Computed formation energy and mean nearest-neighbour distance for crystals that contain tungsten

The table lists the formation energy and mean nearest-neighbour distance of 14 crystals that contain tungsten, as calculated with PET-OMat-S in UPET. Unlike the other columns, the mean atomic mass follows from the formula alone.

| crystal | formation energy (eV/atom) | mean nearest-neighbour distance (Å) | mean atomic mass (u) |
|---|---|---|---|
| TaW2 (Fmmm) | -0.07 | 2.754 | 182.88 |
| TaNbW5Mo (R3m) | -0.06 | 2.751 | 161.13 |
| WMo6 (C2/m) | 0.00 | 2.737 | 108.51 |
| WMoGe4 (P4/mmm) | -0.03 | 2.694 | 95.05 |
| PtWSi (half-Heusler) | 0.28 | 2.572 | 135.67 |
| TiWSi2Ge2 (C2) | -0.28 | 2.563 | 72.19 |
| WSi (Cmmm) | 0.19 | 2.554 | 105.96 |
| Nb3Co6NiW3 (Cm) | -0.12 | 2.503 | 95.58 |
| AlW2C (P6_3/mmc) | -0.01 | 2.296 | 101.67 |
| Ta3W3N4 (P4mm) | -0.66 | 2.189 | 115.04 |
| TaWCN (P4/mmm) | -0.24 | 2.185 | 97.70 |
| W2Mo3N5 (P-6m2) | -0.33 | 2.179 | 72.56 |
| Cd2WC2 (Imm2) | 0.96 | 2.169 | 86.54 |
| HfV2WN4 (P3m1) | -0.99 | 2.131 | 65.03 |

TaW2 shows the largest mean nearest-neighbour distance of the table and HfV2WN4 the smallest. Where the mean nearest-neighbour distance is larger, the mean atomic mass is usually higher too. Not all crystals follow this pattern. For WMoGe4, the mean nearest-neighbour distance is 2.694 Å and thus larger than the 2.189 Å of Ta3W3N4, while the mean atomic mass of WMoGe4 (95.05 u) is lower than that of Ta3W3N4 (115.04 u). A further exception is given by TiWSi2Ge2 and TaWCN: the mean nearest-neighbour distance of TiWSi2Ge2 is larger (2.563 Å against 2.185 Å), yet its mean atomic mass is lower (72.19 u against 97.70 u).